Results for tantalum vacancies: defect formation energy, maximum shift of a host atom and outward shift of the neighbours

This table contains 10 tantalum vacancies together with their defect formation energy, maximum shift of a host atom and outward shift of the neighbours. None of the values were taken from elsewhere, since I calculated all of them with PBEsol in VASP.

```
crystal    crystal structure                                      defect  defect formation energy (eV)  max. shift of a host atom (Å)  mean outward shift of neighbours (Å)
TaNbCo4                F-43m                Ta vacancy, cell of 23 atoms                           2.6                          0.314                                 -0.05
Ta3NbO10                Amm2  Ta vacancy (site 3 of 3), cell of 27 atoms                          18.5                          0.633                                 -0.19
TaNbC2                 P-3m1                Ta vacancy, cell of 31 atoms                           6.5                          0.161                                  0.08
TiTaAl6               P4/mmm                Ta vacancy, cell of 31 atoms                           1.7                          0.132                                 -0.01
TaAl6W                P4/mmm                Ta vacancy, cell of 31 atoms                           1.8                          0.130                                 -0.04
NaLiTa2O6                 R3  Ta vacancy (site 1 of 2), cell of 39 atoms                          17.3                          0.754                                 -0.20
YTaBe2Si2              P-3m1                Ta vacancy, cell of 23 atoms                           3.0                          0.091                                 -0.05
TiTaSi4                 F222                Ta vacancy, cell of 35 atoms                           3.6                          0.195                                 -0.07
TiTa3C4               P4/mmm  Ta vacancy (site 2 of 2), cell of 31 atoms                           5.0                          0.070                                  0.03
TiTaAlC                P-3m1                Ta vacancy, cell of 31 atoms                           4.1                          0.061                                 -0.01
```

The outward shift of the neighbours ranges from -0.20 Å for the Ta vacancy in NaLiTa2O6 to 0.08 Å for the Ta vacancy in TaNbC2. The outward shift of the neighbours and the maximum shift of a host atom mostly move in opposite directions: when the outward shift of the neighbours is larger, the maximum shift of a host atom is usually smaller. I noticed at least one case that does not fit. With 0.08 Å, the outward shift of the neighbours of the Ta vacancy in TaNbC2 is larger than the -0.05 Å of the Ta vacancy in YTaBe2Si2, but the maximum shift of a host atom of the Ta vacancy in TaNbC2 is larger, at 0.161 Å against 0.091 Å. If I only take the 3 crystals that contain carbon, the mean outward shift of the neighbours is 0.03 Å. The other crystals give a mean of -0.09 Å. All defects I considered are neutral. Their energies refer to atoms exchanged with the pure elements.